Net spin moment per atom and Fermi velocity of crystals that contain manganese

We calculated the net spin moment per atom and Fermi velocity of 6 crystals that contain manganese. The method was revPBE. The calculations ran in GPAW. Structure relaxation was done separately, with PBE. The mean atomic mass comes from the formula alone. No calculation was needed for it.

\begin{tabular}{lrrr}
\hline
crystal & mean atomic mass (u) & net moment per atom (μB) & mean Fermi velocity (×10⁵ m/s) \\
\hline
Ti2MnOs (Heusler) & 85 & 0.12 & 4.3 \\
MnAlGa2 (Heusler) & 55 & 0.94 & 6.5 \\
MnCoPd2 (Pmmm) & 82 & 1.59 & 3.1 \\
MnCo2Pd (P4mm) & 70 & 1.84 & 3.1 \\
MnFeNi2 (P4/mmm) & 57 & 1.87 & 3.5 \\
MnS (rock salt) & 43 & 2.31 & 5.0 \\
\hline
\end{tabular}

Compare the net spin moment per atom with the mean atomic mass. Where the net spin moment per atom is larger, the mean atomic mass tends to be lower. An exception is MnCo2Pd. Its net spin moment per atom of 1.84 μB is larger than the 0.94 μB of MnAlGa2. Its mean atomic mass of 70 u is higher than the 55 u of MnAlGa2.